All values in the following table come from revTPSS calculations in VASP and give the volume per atom and density of 13 crystals that contain tin.

```
crystal	structure	volume per atom (Å³)	density (g/cm³)
BaAl2SnO6	I-42m	10.98	6.1
Ni3Sn	P6_3/mmc	12.39	9.9
Sn3C5	P-43m	13.04	6.6
Sn3N4	Fd-3m	13.35	7.3
SnC	wurtzite	16.18	6.7
WSnO5	I4mm	19.09	4.8
Si5Sn	P3m1	22.32	3.2
PtSn4	Ccce	23.28	9.6
Si3Sn	P-4m2	23.42	3.6
MgSnSe2	P4/mmm	24.10	5.2
SnPb4S5	I4/mmm	25.88	7.1
InSn	CsCl type	25.95	7.5
Ge5Sn3	P-43m	27.48	5.4
```

No clear trend links the density to the volume per atom in the data shown here. Density is the mean atomic mass divided by the volume per atom. With the mass in u and the volume in Å³, multiplying the quotient by 1.6605 gives the density in g/cm³. The density ranges from 3.2 g/cm³ for Si5Sn up to 9.9 g/cm³ for Ni3Sn.